## Computed shear modulus, formation energy and minimum optical phonon frequency across crystals that contain titanium

The table lists the shear modulus, formation energy and minimum optical phonon frequency of 11 crystals that contain titanium. All values were calculated with LDA in CP2K 2026.2.

| crystal | shear modulus (GPa) | formation energy (eV/atom) | min. optical phonon at Γ (cm⁻¹) |
|---|---|---|---|
| TiCoAs (half-Heusler) | 102 | −0.9368 | 266.48 |
| Ti3CdC (Pm-3m) | 112 | −0.5259 | 163.68 |
| TiSnSe4 (P-3m1) | 22 | −0.7057 | 26.31 |
| TiSiS4 (P-4m2) | 18 | −0.9379 | 43.04 |
| ZrTiCo2Bi2 (P-4m2) | 62 | −0.3898 | 70.79 |
| Ti2Se3S (P3m1) | 32 | −1.2747 | 36.67 |
| TiSnSe2S2 (C2/m) | 21 | −0.8015 | −37.56 |
| ZrTiCo2As2 (P-4m2) | 97 | −0.9317 | 144.36 |
| TiNiSi (half-Heusler) | 106 | −0.8240 | 309.29 |
| TiCoBi (half-Heusler) | 59 | −0.3292 | 211.52 |
| TiMoSeS3 (P3m1) | 27 | −1.1373 | 28.20 |

The shear modulus spans from 18 GPa for TiSiS4 to 112 GPa for Ti3CdC. A higher shear modulus usually goes with a higher minimum optical phonon frequency in this table. The trend fails for Ti3CdC against TiCoAs. Shear modulus: 112 GPa and 102 GPa. Minimum optical phonon frequency: 163.68 cm⁻¹ and 266.48 cm⁻¹. The minimum optical phonon frequency of Ti3CdC is lower despite the higher shear modulus. A negative frequency in this table stands for an imaginary frequency. An imaginary frequency means that the structure is not stable in this form.